Here, 11 crystals that contain phosphorus are listed with their Young's modulus, Poisson's ratio and formation energy. Each value was computed with PET-OMAD-S+D3(BJ) in UPET.

| crystal | structure | Young's modulus (GPa) | Poisson's ratio | formation energy (eV/atom) |
|---|---|---|---|---|
| AlB5P6 | P-6m2 | 102 | 0.25 | 0.4140 |
| In4GeP2Te | I-42m | 58 | 0.32 | −0.0727 |
| In3AsP2 | Imm2 | 76 | 0.31 | −0.1426 |
| InP | wurtzite | 79 | 0.31 | −0.1490 |
| BiPS4 | I-4 | 47 | 0.32 | −0.3512 |
| Al4As3P | P-43m | 96 | 0.29 | −0.3931 |
| Al5GaAs2P4 | Cm | 101 | 0.30 | −0.4326 |
| Al3AsPN | P3m1 | 99 | 0.33 | −0.4769 |
| Al4GaP5 | Imm2 | 110 | 0.29 | −0.4828 |
| AlP | zinc blende | 110 | 0.29 | −0.5116 |
| Al5GaP4N2 | Cm | 134 | 0.29 | −0.5876 |

The table spans values of the formation energy from −0.5876 eV/atom to 0.4140 eV/atom. The top value is found for AlB5P6. The bottom value is found for Al5GaP4N2. The columns for Young's modulus and formation energy show a trend. The formation energy mostly decreases as the Young's modulus increases.

One exception can be seen when AlB5P6 is compared with BiPS4. AlB5P6 has the higher Young's modulus, 102 GPa against 47 GPa. But its formation energy is higher, 0.4140 eV/atom against −0.3512 eV/atom. The 3 crystals that contain gallium have a mean formation energy of −0.5010 eV/atom. The other crystals have a mean formation energy of −0.2104 eV/atom.